The Poisson's ratio and shear modulus of some crystals that contain tantalum

Below are 7 crystals that contain tantalum. Their Poisson's ratio and shear modulus come from calculations with PET-OMat-S in UPET.

| crystal | structure | Poisson's ratio | shear modulus (GPa) |
|---|---|---|---|
| Ta2W2Mo | Cm | 0.347 | 82.1 |
| TiTaSi2 | P4/mmm | 0.362 | 40.6 |
| Ta2Cr3CN4 | Amm2 | 0.227 | 197.9 |
| TaVSi4 | P6_222 | 0.215 | 124.9 |
| Ta3Nb3C4N2 | C2 | 0.276 | 144.6 |
| Ta4WCN4 | P3m1 | 0.254 | 195.4 |
| TaW14Mo | I-42m | 0.304 | 124.6 |

The Poisson's ratio is highest for TiTaSi2, at 0.362. It is lowest for TaVSi4, at 0.215. The shear modulus and the Poisson's ratio tend to move in opposite directions. A crystal with a higher shear modulus usually has a lower Poisson's ratio. Ta4WCN4 and TaVSi4 go against this trend. The shear modulus of Ta4WCN4 is higher (195.4 GPa against 124.9 GPa). But its Poisson's ratio is higher (0.254 against 0.215). The 3 crystals that contain carbon have a mean Poisson's ratio of 0.252. For the rest, the mean is 0.307. Compare TaVSi4 and TaW14Mo. Their shear modulus is nearly equal, at 124.9 GPa and 124.6 GPa. Their Poisson's ratio differs clearly, at 0.215 and 0.304.